PBE calculations in Quantum ESPRESSO gave the density of states near the Fermi level and mean nearest-neighbour distance listed here for 8 crystals of three elements.

| crystal | structure | DOS within 0.2 eV of the Fermi level (states/eV per atom) | mean nearest-neighbour distance (Å) |
|---|---|---|---|
| ZrTiC2 | Pmmn | 0.151 | 2.22 |
| MgAlRh2 | Heusler | 0.292 | 2.64 |
| Hf2TiN3 | I4/mmm | 0.344 | 2.19 |
| TaPbO3 | cubic perovskite | 0.440 | 2.21 |
| TaZnN2 | P-6m2 | 0.454 | 2.19 |
| MgInNi2 | Heusler | 0.613 | 2.68 |
| AlRu2W | Heusler | 1.031 | 2.65 |
| Fe3CoN | R3m | 1.175 | 1.78 |

Sorting by mean nearest-neighbour distance gave no clear order in density of states near the Fermi level.